Maximum atomic spin moment, work function and mean nearest-neighbour distance of films with (110) faces that contain platinum

Here 8 films with (110) faces that contain platinum appear with their maximum atomic spin moment, work function and mean nearest-neighbour distance, each computed with PBEsol using GPAW.

```
crystal         crystal structure                     film  max. spin moment of an atom (μB)  work function (eV)  mean nearest-neighbour distance (Å)
Fe3Co5Pt2(110)                  –  10 Å, Pt at the surface                              2.75                 5.5                                 2.40
Ni3Pt(110)                 P4/mmm                    5.6 Å                              0.83                 5.3                                 2.42
MnFeCoPt(110)                P4mm                    8.0 Å                              3.71                 4.9                                 2.45
Fe2NiPt(110)                 Pmmm                    6.4 Å                              2.84                 5.1                                 2.49
AlCoPtIr(110)                   –   8 Å, Pt at the surface                              1.22                 5.6                                 2.49
CoPt(110)                  P4/mmm                    5.6 Å                              2.03                 5.3                                 2.59
FePt(110)                  P4/mmm                    5.7 Å                              3.06                 5.1                                 2.63
MnPt(110)                  P4/mmm                   10.1 Å                              3.92                 4.7                                 2.64
```

The maximum atomic spin moment and the work function largely move in opposite directions. Fe3Co5Pt2(110) breaks the pattern relative to Ni3Pt(110). Its maximum atomic spin moment is larger (2.75 μB against 0.83 μB), and still its work function is larger (5.5 eV against 5.3 eV). The mean maximum atomic spin moment is 3.09 μB for the 4 crystals that contain iron and 2.00 μB for all others.